## Work function and mean nearest-neighbour distance across films with (100) faces

The work function and mean nearest-neighbour distance below were calculated for 10 films with (100) faces with LDA, using CP2K.

| crystal | crystal structure | film | work function (eV) | mean nearest-neighbour distance (Å) |
|---|---|---|---|---|
| LaCoSi(100) | – | 8 Å, Si at the surface | 3.28 | 2.43 |
| CaMgAg6(100) | – | 8 Å, Ca at the surface | 3.70 | 2.82 |
| Zr3Si2(100) | P4/mbm | 7.1 Å | 3.88 | 2.59 |
| Ti2SiGe3(100) | C2 | 6.5 Å | 4.39 | 2.54 |
| In5Bi3Sb2(100) | – | 12 Å, Sb at the surface | 4.48 | 2.97 |
| TiAl2Cu(100) | Pmn2_1 | 8.2 Å | 4.50 | 2.55 |
| NiGe(100) | Pnma | 10.6 Å | 4.62 | 2.31 |
| Ga2BSb2As(100) | Imm2 | 5.9 Å | 4.87 | 2.26 |
| NiSi(100) | – | 8 Å, Si at the surface | 4.89 | 2.24 |
| CoNiSi4(100) | Pmmn | 7.5 Å | 5.18 | 2.28 |

Crystals with a larger work function mostly have a smaller mean nearest-neighbour distance. One exception is In5Bi3Sb2(100) compared with LaCoSi(100): a larger work function (4.48 eV against 3.28 eV), but a larger mean nearest-neighbour distance (2.97 Å against 2.43 Å). Crystals that contain nickel (3 in the table) average 4.90 eV in work function, the rest 4.16 eV. The work function ranges from 3.28 eV for LaCoSi(100) to 5.18 eV for CoNiSi4(100).